### Values of surface energy, mean nearest-neighbour distance, ionisation energy and minimum direct gap for films with (100) faces

For 13 films with (100) faces, the table gives the surface energy, mean nearest-neighbour distance, ionisation energy and minimum direct gap as calculated with PBEsol in Quantum ESPRESSO 7.5.

```
crystal          crystal structure    film  surface energy (J/m²)  mean nearest-neighbour distance (Å)  ionisation energy (eV)  minimum direct gap (eV)
HfO2(100)                   rutile  12.0 Å                    1.4                                2.022                     7.7                      4.2
Be2Cd3TeS4(100)              I-4m2   7.7 Å                    0.3                                2.274                     4.4                      0.6
CaLaAlO4(100)                 I4mm   3.7 Å                    1.1                                2.027                     4.7                      3.4
SrBrF(100)                  P4/nmm  10.5 Å                    0.5                                2.649                     5.8                      4.3
AlB2N3(100)                  I-4m2   8.1 Å                    2.2                                1.588                     5.4                      1.5
GaInAs2(100)                Pmn2_1   8.3 Å                    0.6                                2.488                     5.0                      1.0
HfNbNO3(100)                  P2_1   9.9 Å                    1.4                                1.979                     7.0                      2.6
LaClO(100)                  P4/nmm   8.1 Å                    0.7                                2.523                     5.8                      4.5
AlGaInN3(100)                 P2_1   4.9 Å                    1.8                                1.907                     5.1                      0.8
ZrTiO4(100)                 Pmn2_1   5.8 Å                    0.4                                1.839                     7.5                      4.1
HfTiO4(100)                   C2/m  15.2 Å                    1.0                                1.941                     6.0                      2.5
Rb2S3(100)                  Cmc2_1  14.7 Å                    0.2                                2.548                     4.5                      1.3
BaZrS3(100)                   Pnma   3.5 Å                    0.9                                2.563                     4.8                      0.7
```

No crystal in the table exceeds the ionisation energy of HfO2(100) (7.7 eV), and none falls below that of Be2Cd3TeS4(100) (4.4 eV). A larger minimum direct gap mostly goes with a higher ionisation energy.

The tendency does not hold for CaLaAlO4(100) and AlB2N3(100): the minimum direct gap of CaLaAlO4(100) is larger (3.4 eV against 1.5 eV), but its ionisation energy, 4.7 eV, is lower than that of AlB2N3(100), 5.4 eV. For the 3 crystals that contain hafnium, the ionisation energy averages 6.9 eV. The remaining crystals average 5.3 eV.